Calculations with MACE-MPA-0, run in MACE, supply the volume per atom, bulk modulus and shear modulus of the 11 crystals that contain germanium in the table.

| crystal | structure | volume per atom (Å³) | bulk modulus (GPa) | shear modulus (GPa) |
|---|---|---|---|---|
| Cs3AgGe4 | Pmmn | 38.4 | 16.12 | 7.8 |
| Si2Ge5Sn2Pb | C2 | 26.2 | 48.54 | 21.4 |
| Ge2Sn5C3 | R3m | 21.2 | 61.02 | 11.8 |
| AgIrGe2 | Pmn2_1 | 17.1 | 117.57 | 37.7 |
| Hf3Rh3Si2Ge | P-6 | 16.1 | 189.50 | 83.0 |
| Zr2ZnNi2Ge | Amm2 | 15.3 | 129.40 | 61.3 |
| Ti3Co3SiGe2 | P-62c | 13.5 | 181.85 | 73.5 |
| CoPdSiGe | P2_1 | 13.5 | 113.31 | 45.1 |
| Co3Pd3Si2Ge | Pm | 13.1 | 180.79 | 60.2 |
| Mg2GeO4 | I-42d | 12.6 | 95.37 | 39.4 |
| GaInSiGeO7 | P1 | 11.9 | 133.37 | 55.4 |

Cs3AgGe4 has the lowest bulk modulus of the set and Hf3Rh3Si2Ge the highest, with 16.12 GPa and 189.50 GPa. On the whole, the bulk modulus grows with the shear modulus: where the shear modulus is higher, the bulk modulus is mostly higher too.

Si2Ge5Sn2Pb and Ge2Sn5C3 run against this trend: Si2Ge5Sn2Pb has the higher shear modulus (21.4 GPa against 11.8 GPa), yet its bulk modulus is lower, 48.54 GPa against 61.02 GPa. The 3 crystals that contain cobalt have a mean bulk modulus of 158.65 GPa, the others one of 98.86 GPa.

The calculations say nothing about whether each of these crystals can be made, and some remain purely on paper.